# Data for crystals of three elements: density, formation energy and volume per atom

The 10 crystals of three elements below are listed with their density, formation energy and volume per atom, computed by r2SCAN in VASP. The mean atomic mass is not a calculated result. It follows from the chemical formula.

```
crystal          structure  mean atomic mass (u)  density (g/cm³)  formation energy (eV/atom)  volume per atom (Å³)
InCuAu2               Pmmm                 143.1           13.949                     -0.0991                  17.0
Hf2AlCu            Heusler                 111.9           10.562                     -0.2139                  17.6
TaSN                P2_1/c                  75.7            9.251                     -1.0390                  13.6
La9Pd5Pt                P1                 131.8            7.785                     -0.7533                  28.1
TiNb2N3             I4/mmm                  45.9            7.362                     -1.4348                  10.4
Al6Cu5Ir              Pmmm                  56.0            7.158                     -0.3608                  13.0
CaZn2Sb2             P-3m1                  82.9            5.385                     -0.5590                  25.6
Al5CoCu                 Cm                  36.8            4.324                     -0.1894                  14.1
KSnI3     cubic perovskite                 107.7            3.722                     -1.0557                  48.1
NaAsF6                 R-3                  26.5            3.352                     -2.5470                  13.1
```

The volume per atom ranges from 10.4 Å³ for TiNb2N3 to 48.1 Å³ for KSnI3. A larger volume per atom mostly goes with a higher mean atomic mass in these crystals. The trend does not hold for KSnI3 relative to InCuAu2: volume per atom 48.1 Å³ against 17.0 Å³, mean atomic mass 107.7 u against 143.1 u. The crystal with the larger volume per atom thus has the lower mean atomic mass.